Each row is one of 8 films that contain cobalt, and the columns give the surface energy and density of states near the Fermi level. The numbers are calculated, using r2SCAN as implemented in the unnamed plane-wave code.

```
crystal	crystal structure	film	surface energy (J/m²)	DOS within 0.2 eV of the Fermi level (states/eV per atom)
CoPtSi2(010)	Pmc2_1	11.8 Å	2.2	0.3
Al2CoIr(110)	Heusler	12.4 Å	2.2	0.4
GaCoCuAs(010)	Pmn2_1	17.3 Å	1.7	0.5
Al2CoNi(110)	P4/mmm	11.9 Å	2.0	0.5
CoNiGe2(010)	Pmn2_1	16.0 Å	2.4	0.6
CoSi2(110)	fluorite	7.5 Å	1.9	0.6
Ti3CoPd2Ge3(010)	Amm2	22.9 Å	2.1	0.7
TiVCo2Si2(100)	Pmn2_1	5.4 Å	2.9	0.9
```

Of all the crystals here, TiVCo2Si2(100) has the highest surface energy, at 2.9 J/m², and GaCoCuAs(010) has the lowest, at 1.7 J/m². The surface energy and the density of states near the Fermi level seem unrelated for these crystals, at least in any way the table makes clear.